### Birefringence and minimum optical phonon frequency of crystals that contain titanium

Here are calculated values for 15 crystals that contain titanium, covering birefringence and minimum optical phonon frequency, obtained with PBEsol using VASP.

| crystal | birefringence, extraordinary less ordinary index | min. optical phonon at Γ (cm⁻¹) |
|---|---|---|
| HfTiO4 (I4_1/amd) | 0.2046 | 106.4 |
| HfTiPb2O6 (I4/m) | 0.0183 | −63.1 |
| BaCaTi2O6 (P4/mmm) | 0.0078 | −132.7 |
| SrLaTiAlO6 (F-43m) | 0.0000 | −134.2 |
| Ti4PdPt3Ge4 (P-43m) | 0.0000 | 104.9 |
| TiO2 (fluorite) | 0.0000 | 45.9 |
| BaTi2PbO6 (Fm-3m) | 0.0000 | −160.3 |
| TiSi5N8 (F-43m) | 0.0000 | 286.4 |
| Mg2HfTiO6 (Fm-3m) | 0.0000 | −307.4 |
| Hf3TiO8 (P-43m) | 0.0000 | 104.6 |
| ZrTiGe2O6 (I4mm) | −0.0457 | −185.9 |
| BaSrTiO4 (I4mm) | −0.0685 | 72.8 |
| ZrHfTi2O8 (P-4m2) | −0.1489 | −128.8 |
| Mg2TiSnO6 (R3) | −0.2137 | 176.7 |
| BaTiB2O6 (R-3) | −0.2626 | 83.0 |

Comparing the minimum optical phonon frequency with the birefringence row by row, no consistent pattern shows up. Of all the entries, TiSi5N8 shows the highest minimum optical phonon frequency (286.4 cm⁻¹) and Mg2HfTiO6 the lowest (−307.4 cm⁻¹). For HfTiO4 and Ti4PdPt3Ge4 the minimum optical phonon frequency is practically the same (106.4 cm⁻¹ and 104.9 cm⁻¹), whereas the birefringence comes out at 0.2046 and 0.0000 respectively. As for the phonon table, the negative frequencies are imaginary ones written with a minus sign. Their presence means this form of the structure is not stable.